# Overview of effective electron mass, band gap and effective hole mass in single layers

Values of effective electron mass, band gap and effective hole mass were calculated for 8 single layers using r2SCAN in VASP and are tabulated here. Before the present calculations, each structure was relaxed with r2SCAN+D3(BJ).

```json
[
  {"crystal": "BiSbS3", "electron mass (mₑ)": 0.29, "band gap (eV)": 1.507, "hole mass (mₑ)": 1.41},
  {"crystal": "PbO", "electron mass (mₑ)": 0.41, "band gap (eV)": 3.124, "hole mass (mₑ)": 1.47},
  {"crystal": "ZrSeS", "electron mass (mₑ)": 0.47, "band gap (eV)": 1.081, "hole mass (mₑ)": 0.23},
  {"crystal": "WMoTeSe3", "electron mass (mₑ)": 0.48, "band gap (eV)": 1.429, "hole mass (mₑ)": 0.55},
  {"crystal": "MoSe2", "electron mass (mₑ)": 0.50, "band gap (eV)": 1.572, "hole mass (mₑ)": 0.60},
  {"crystal": "ZrS2", "electron mass (mₑ)": 0.52, "band gap (eV)": 1.539, "hole mass (mₑ)": 0.28},
  {"crystal": "ZrNCl", "electron mass (mₑ)": 0.54, "band gap (eV)": 2.206, "hole mass (mₑ)": 2.21},
  {"crystal": "ZnSn5O6", "electron mass (mₑ)": 1.49, "band gap (eV)": 2.969, "hole mass (mₑ)": 2.44}
]
```

As a rule, the effective hole mass rises as the band gap rises, although individual crystals deviate. One exception is PbO compared with ZrNCl. Its band gap of 3.124 eV exceeds the 2.206 eV of ZrNCl, while its effective hole mass of 1.47 mₑ is smaller than the 2.21 mₑ of ZrNCl. The 3 crystals that contain selenium have a mean band gap of 1.361 eV, against 2.269 eV for the others.